Calculated values of minimum optical phonon frequency and lattice parameter c are given below for 7 crystals of space group P3. All calculations were performed with MACE-MPA-0+D3(BJ) in MACE 0.3.16.

| crystal | min. optical phonon at Γ (cm⁻¹) | c (Å) |
|---|---|---|
| Ba2GaIn3O8 | −136.2 | 9.48 |
| Ba2Sc3GaO8 | −96.8 | 9.14 |
| Si2SnCO8 | −108.4 | 8.63 |
| TiSi2CO8 | −105.0 | 8.57 |
| BiSbI3Cl3 | 40.7 | 6.41 |
| GaSbI3Cl3 | 40.4 | 6.41 |
| SbAsI3Cl3 | 38.6 | 6.24 |

Of the listed crystals, BiSbI3Cl3 has the highest minimum optical phonon frequency, at 40.7 cm⁻¹, and Ba2GaIn3O8 the lowest, at −136.2 cm⁻¹. Where the minimum optical phonon frequency is higher, the lattice parameter c is usually smaller. Not all crystals follow this pattern. For BiSbI3Cl3, the minimum optical phonon frequency is 40.7 cm⁻¹ and thus higher than the 38.6 cm⁻¹ of SbAsI3Cl3, while the lattice parameter c of BiSbI3Cl3 (6.41 Å) is larger than that of SbAsI3Cl3 (6.24 Å). The mean minimum optical phonon frequency is 39.9 cm⁻¹ for the 3 crystals that contain chlorine and −111.6 cm⁻¹ for all others. Imaginary phonon frequencies are listed as negative values in the table. Where such values occur, the structure is not stable in the given form.